The maximum gap near the Fermi level and maximum shift of a host atom of lithium interstitials

The following table contains the maximum gap near the Fermi level and maximum shift of a host atom of 10 lithium interstitials. These values were obtained by calculation with rVV10, run in the unnamed plane-wave code.

\begin{tabular}{lrrrr}
\hline
crystal & crystal structure & defect & max. gap near the Fermi level (eV) & max. shift of a host atom (Å) \\
\hline
WMoSe4 & P-6m2 & Li interstitial, cell of 25 atoms & 0.76 & 0.09 \\
GeSnO2 & P4/nmm & Li interstitial, cell of 33 atoms & 0.89 & 0.17 \\
GeBi2Te4 & R3m & Li interstitial, cell of 29 atoms & 0.36 & 0.19 \\
Ge3As2P & C2/m & Li interstitial, cell of 37 atoms & 0.22 & 0.20 \\
MgO & rock salt & Li interstitial, cell of 55 atoms & 4.48 & 0.24 \\
Se & P3\_121 & Li interstitial, +3\% biaxial strain in the (0001) plane, cell of 28 atoms & 0.72 & 0.26 \\
MgCl2 & CdI2 type & Li interstitial, +1\% biaxial strain in the (0001) plane, cell of 28 atoms & 4.86 & 0.31 \\
SnS & Pnma & Li interstitial, cell of 33 atoms & 0.88 & 0.51 \\
Ge3SnTe2Se2 & Pm & Li interstitial, cell of 33 atoms & 0.40 & 0.67 \\
MoS2 & P6\_3/mmc & Li interstitial, cell of 25 atoms & 0.75 & 0.96 \\
\hline
\end{tabular}

Of the crystals in the table, the Li interstitial in MoS2 had the largest maximum shift of a host atom, at 0.96 Å, and the Li interstitial in WMoSe4 the smallest, at 0.09 Å. Within this table, the maximum gap near the Fermi level showed no consistent dependence on the maximum shift of a host atom.